# Elastic constant C44, elastic constant C11 and density of crystals of two elements

Below are elastic constant C44, elastic constant C11 and density of 13 crystals of two elements. They come from PBEsol calculations run in VASP 6.6.1.

| crystal | C44 (GPa) | C11 (GPa) | density (g/cm³) |
|---|---|---|---|
| MgZn (P4/mmm) | 41.6 | 65 | 4.32 |
| TiAl2 (fluorite) | 8.2 | 88 | 2.91 |
| NbAl (I4_1/amd) | 66.8 | 196 | 6.04 |
| TaV2 (cubic Laves) | 35.8 | 278 | 10.71 |
| GaTe (rock salt) | 16.2 | 107 | 6.70 |
| Ga2Cu (CdI2 type) | 50.1 | 112 | 7.62 |
| CuS (wurtzite) | 21.3 | 104 | 4.72 |
| W3Mo (P4/mmm) | 139.4 | 509 | 17.20 |
| Na2Se (Pn-3m) | 2.8 | 12 | 1.72 |
| Si3Ge (R3m) | 53.9 | 175 | 3.15 |
| Si7Ge (P-43m) | 72.6 | 151 | 2.74 |
| Na2O (antifluorite) | 26.1 | 107 | 2.44 |
| BaO (NiAs type) | 25.3 | 115 | 6.41 |

For the elastic constant C11, Na2Se marks the low end of the table and W3Mo the high end. The elastic constant C44 and the elastic constant C11 tend to rise together. MgZn and GaTe go against the tendency. The elastic constant C44 is higher for MgZn, at 41.6 GPa against 16.2 GPa. Its elastic constant C11 is still lower, at 65 GPa against 107 GPa.